Minimum optical phonon frequency and mean nearest-neighbour distance for a set of crystals that contain lead

The calculations used PET-OMAD-S in UPET and cover 7 crystals that contain lead. For each, the table gives the minimum optical phonon frequency and mean nearest-neighbour distance.

```
crystal          structure  min. optical phonon at Γ (cm⁻¹)  mean nearest-neighbour distance (Å)
MoPbH2O6               R-3                         −1376.84                                 1.55
HgSnPbS3              I4mm                           −41.22                                 2.66
CdPb4Se5             I-4m2                           −38.21                                 2.85
Pb3Te2Se            I4/mmm                           −30.84                                 3.10
PbGeO3    cubic perovskite                            16.20                                 2.08
SiGePbN4        I2_12_12_1                            68.08                                 1.82
PbTiO3                P4mm                            90.20                                 2.00
```

For these crystals, knowing the mean nearest-neighbour distance says little about the minimum optical phonon frequency. Across the table, the minimum optical phonon frequency spans from −1376.84 cm⁻¹ for MoPbH2O6 up to 90.20 cm⁻¹ for PbTiO3. Negative entries in the table denote imaginary phonon frequencies. An imaginary frequency shows that the structure is not stable in this form.